Computed surface energy, band gap and mean nearest-neighbour distance for films that contain scandium

The table holds 7 films that contain scandium with their surface energy, band gap and mean nearest-neighbour distance, all calculated with PBEsol using VASP 6.6.1.

```
crystal,crystal structure,film,surface energy (J/m²),band gap (eV),mean nearest-neighbour distance (Å)
ScTi2N3(010),Immm,6.4 Å,1.421,0.0,2.08
Sc3InN4(010),C2/m,4.8 Å,2.781,0.0,2.18
ScInN2(11-20),R-3m,8.1 Å,2.262,0.0,2.17
ScCuS2(11-20),P3m1,5.6 Å,0.801,0.9,2.28
ScZnAlO4(11-20),R3m,4.8 Å,1.390,2.9,1.87
Sc2O3(10-11),R-3c,4.4 Å,1.453,3.0,1.99
ScGaO3(100),C2/m,6.3 Å,0.575,3.6,1.88
```

Of all rows, Sc3InN4(010) shows the highest surface energy, at 2.781 J/m². The lowest surface energy belongs to ScGaO3(100), at 0.575 J/m². As a rough rule, a higher surface energy comes with a smaller band gap in these crystals.

One exception is Sc2O3(10-11): its surface energy is higher than that of ScCuS2(11-20) (1.453 J/m² against 0.801 J/m²), yet its band gap is larger (3.0 eV against 0.9 eV). Averaged over the 3 crystals that contain nitrogen, the surface energy is 2.155 J/m². For the rest it is 1.055 J/m².